## Calculated minimum direct gaps of crystals of two elements

For 7 crystals of two elements, the minimum direct gaps listed here were calculated with WC, using PySCF 2.15.1. Structural relaxation preceded these calculations and was done with r2SCAN. Only the mean atomic mass was not calculated, since it follows directly from the formula.

| crystal | minimum direct gap (eV) | mean atomic mass (u) |
|---|---|---|
| Li2O (antifluorite) | 5.3 | 10.0 |
| BP (zinc blende) | 3.4 | 20.9 |
| AlP (zinc blende) | 3.1 | 29.0 |
| ZnS (NiAs type) | 1.5 | 48.7 |
| BaAs (P-6m2) | 0.8 | 106.1 |
| FeF2 (rutile) | 0.5 | 31.3 |
| Si3Ge (Cmcm) | 0.5 | 39.2 |

As a rule, the mean atomic mass tends to be lower where the minimum direct gap is larger. For ZnS, the minimum direct gap of 1.5 eV exceeds the 0.5 eV of FeF2, yet its mean atomic mass is higher, 48.7 u against 31.3 u, contrary to the trend.